Calculated formation energy, density and volume per atom of crystals of three elements

Runs with PBEsol in GPAW 26.7.0 give the formation energy, density and volume per atom of 10 crystals of three elements shown below.

```
crystal	structure	formation energy (eV/atom)	density (g/cm³)	volume per atom (Å³)
LuSc2F9	Cmmm	-3.964	3.487	17.3
MgHgS2	R-3m	-0.771	5.025	23.9
Al2CoRu	I4/mmm	-0.618	7.185	12.4
Cd3HgS4	Pm	-0.535	5.561	24.9
SrScSi4	I-4m2	-0.377	3.447	19.7
V3Rh12Sb	Im-3m	-0.357	11.383	13.8
LiGa2Co	Heusler	-0.315	6.911	12.3
Ti2AlCu	Pmmm	-0.238	5.245	14.7
InAgSn2	P-6m2	0.045	7.575	25.2
In4Cu3Sn	P4mm	0.075	8.350	19.1
```

The density and the volume per atom show no clear relation here. To get the density in g/cm³, divide the mean atomic mass (in u) by the volume per atom (in Å³) and multiply by 1.6605. The volume per atom is largest for InAgSn2, at 25.2 Å³, and smallest for LiGa2Co, at 12.3 Å³.